For 14 films that contain arsenic, band gap, surface energy, electron affinity and ionisation energy were computed with SIESTA at the PBEsol level and are collected below.

\begin{tabular}{lrrrrrr}
\hline
crystal & crystal structure & film & band gap (eV) & surface energy (J/m²) & electron affinity (eV) & ionisation energy (eV) \\
\hline
CsAsF6(11-20) & R-3 & 11.1 Å & 4.725 & 0.11 & 4.38 & 9.109 \\
In5As3N2(11-20) & R3m & 4.0 Å & 1.491 & 0.37 & 3.70 & 5.187 \\
Ga3Sb2As(11-20) & P3m1 & 4.2 Å & 1.216 & 0.49 & 3.66 & 4.872 \\
Al2BiAs(11-20) & R3m & 8.5 Å & 0.640 & 0.52 & 3.92 & 4.561 \\
AlGaAsN(11-20) & P3m1 & 5.3 Å & 0.536 & 0.53 & 4.48 & 5.017 \\
GaIn4As4P(11-20) & R3m & 6.3 Å & 0.430 & 0.62 & 4.56 & 4.992 \\
GaAs(11-20) & wurtzite & 8.0 Å & 1.488 & 0.62 & 3.66 & 5.151 \\
In5As2P3(11-20) & R3m & 8.4 Å & 1.256 & 0.63 & 3.76 & 5.021 \\
Al3InAs4(010) & Cm & 8.2 Å & 1.615 & 0.68 & 3.70 & 5.316 \\
K2Be2AsP(11-20) & P-6m2 & 3.8 Å & 1.858 & 0.69 & 1.33 & 3.192 \\
BaZn2As2(101) & I4/mmm & 7.8 Å & 0.707 & 0.78 & 3.67 & 4.375 \\
Al2GaAs2P(11-20) & P3m1 & 7.9 Å & 1.083 & 0.84 & 4.16 & 5.243 \\
AlGa2AsP2(100) & I-4m2 & 5.9 Å & 0.198 & 0.93 & 4.99 & 5.184 \\
CoAs2(010) & P2\_1/c & 5.8 Å & 0.259 & 1.49 & 4.65 & 4.905 \\
\hline
\end{tabular}

We find the smallest band gap for AlGa2AsP2(100), 0.198 eV, and the largest for CsAsF6(11-20), 4.725 eV. Crystals with a larger band gap tend to have a smaller electron affinity. An exception is CsAsF6(11-20), whose band gap of 4.725 eV exceeds that of Ga3Sb2As(11-20) (1.216 eV), yet whose electron affinity (4.38 eV) is larger than that of Ga3Sb2As(11-20) (3.66 eV). The trend is also broken by In5As2P3(11-20), whose band gap (1.256 eV) is larger than that of BaZn2As2(101) (0.707 eV) but whose electron affinity (3.76 eV) is larger than the 3.67 eV found for BaZn2As2(101).